Results for crystals of the Cu3Au type: Debye temperature, Poisson's ratio, entropy at 298 K and Drude plasma energy

We calculate Debye temperature, Poisson's ratio, entropy at 298 K and Drude plasma energy for 14 crystals of the Cu3Au type with PBEsol, using VASP, and list them below.

| crystal | elastic Debye temperature (K) | Poisson's ratio | entropy at 298 K (J/(K·mol of atoms)) | Drude plasma energy (eV) |
|---|---|---|---|---|
| PtIr3 | 398 | 0.277 | 36.8 | 9.421 |
| PtRu3 | 515 | 0.241 | 31.9 | 8.927 |
| PdIr3 | 388 | 0.297 | 36.6 | 8.384 |
| Ag3Sn | 207 | 0.379 | 46.1 | 8.013 |
| Ag3Pd | 252 | 0.367 | 39.1 | 7.310 |
| Cu3Au | 302 | 0.352 | 35.8 | 7.271 |
| AgIr3 | 336 | 0.327 | 39.9 | 6.444 |
| AuPd3 | 262 | 0.378 | 37.8 | 6.435 |
| Li3Ag | 256 | 0.304 | 29.3 | 6.214 |
| Li3Cu | 310 | 0.308 | 27.7 | 6.080 |
| TaIr3 | 438 | 0.240 | 34.4 | 5.379 |
| YPt3 | 298 | 0.306 | 39.0 | 4.987 |
| ScPd3 | 360 | 0.315 | 34.7 | 4.824 |
| Pt3Sn | 260 | 0.364 | 43.5 | 2.356 |

Sorted by Debye temperature, the crystals show no clear pattern in Drude plasma energy.